Results for crystals that contain tellurium: elastic constant C44, elastic constant C33 and bulk modulus

Here we have 14 crystals that contain tellurium. Their elastic constant C44, elastic constant C33 and bulk modulus were computed with MACE-MPA-0, using MACE 0.3.16.

| crystal | structure | C44 (GPa) | C33 (GPa) | bulk modulus (GPa) |
|---|---|---|---|---|
| KDyTe2 | R-3m | 17 | 45.8 | 29 |
| Hg3Te2S | I-4m2 | 21 | 47.9 | 38 |
| GeSb2Te2Se2 | R-3m | 10 | 56.0 | 44 |
| ErTlTeSe | R3m | 20 | 57.0 | 34 |
| Mn2TeSe | P-4m2 | 18 | 57.9 | 42 |
| Cd2TeSe | P3m1 | 10 | 62.5 | 36 |
| Hg3TeSeS | P3m1 | 12 | 69.0 | 39 |
| Hg6TeSe3S2 | P3m1 | 11 | 70.1 | 40 |
| ScCuTe2 | P3m1 | 21 | 92.3 | 57 |
| Pt4TeS7 | R3m | 21 | 95.9 | 54 |
| Eu2TeS | P4/mmm | 19 | 103.6 | 42 |
| Zn6TeS5 | P3m1 | 22 | 120.9 | 61 |
| Ni2TeO6 | P4_2/mnm | 64 | 283.5 | 127 |
| FeNi2TeO6 | R3 | 54 | 293.4 | 183 |

There is a clear tendency in the table for a higher elastic constant C33 to come with a higher bulk modulus. Look at Hg3TeSeS and GeSb2Te2Se2 to see that the rule is not strict: Hg3TeSeS has a higher elastic constant C33 (69.0 GPa against 56.0 GPa), but a lower bulk modulus (39 GPa against 44 GPa). The highest bulk modulus in the table belongs to FeNi2TeO6 (183 GPa), the lowest to KDyTe2 (29 GPa).